Lattice parameter a and minimum direct gap across crystals of space group P312

The table we put together listed the lattice parameter a and minimum direct gap of 7 crystals of space group P312, all calculated with PBEsol in Quantum ESPRESSO 7.5.

```
crystal     a (Å)  minimum direct gap (eV)
SrLiAlF6   5.0788                      7.5
LiMgAlF6   4.8348                      7.6
CaLiAlF6   4.9996                      7.9
ScGaCu2O4  5.3422                      1.6
PbSbAsO6   5.1510                      2.4
GaBiTeO6   5.1875                      2.2
SrMoSnO6   5.3307                      2.1
```

The largest lattice parameter a in the table belonged to ScGaCu2O4 (5.3422 Å), and the smallest lattice parameter a belonged to LiMgAlF6 (4.8348 Å). As a tendency rather than a strict rule, the crystals with the larger lattice parameters a had the smaller minimum direct gaps. One exception was CaLiAlF6 against LiMgAlF6. CaLiAlF6 had the larger lattice parameter a (4.9996 Å against 4.8348 Å), yet its minimum direct gap was larger, 7.9 eV against 7.6 eV. Among the 4 crystals that contain oxygen, the average lattice parameter a was 5.2529 Å, against 4.9711 Å among all the others.